**Density and volume per atom for crystals of space group Fddd that contain silicon: calculated values**

Below, the density and volume per atom are listed for 6 crystals of space group Fddd that contain silicon. These values were obtained from calculations with PBE in the unnamed plane-wave code.

```
crystal	density (g/cm³)	volume per atom (Å³)
TiSi2	4.06	14.2
WSi2	9.74	13.6
TaSi2	8.89	14.8
ZrSi2	4.90	16.6
VSi2	4.64	12.8
MoSi2	6.21	13.6
```

The highest density in the table is found for WSi2 (9.74 g/cm³), and the lowest for TiSi2 (4.06 g/cm³). Within this table, the density gives no clear indication of the volume per atom. For the density, the mean atomic mass (in u) is divided by the volume per atom (in Å³), and the quotient is multiplied by 1.6605 to obtain g/cm³. The densities here are likely slightly too low, since PBE usually gives volumes slightly larger than measured.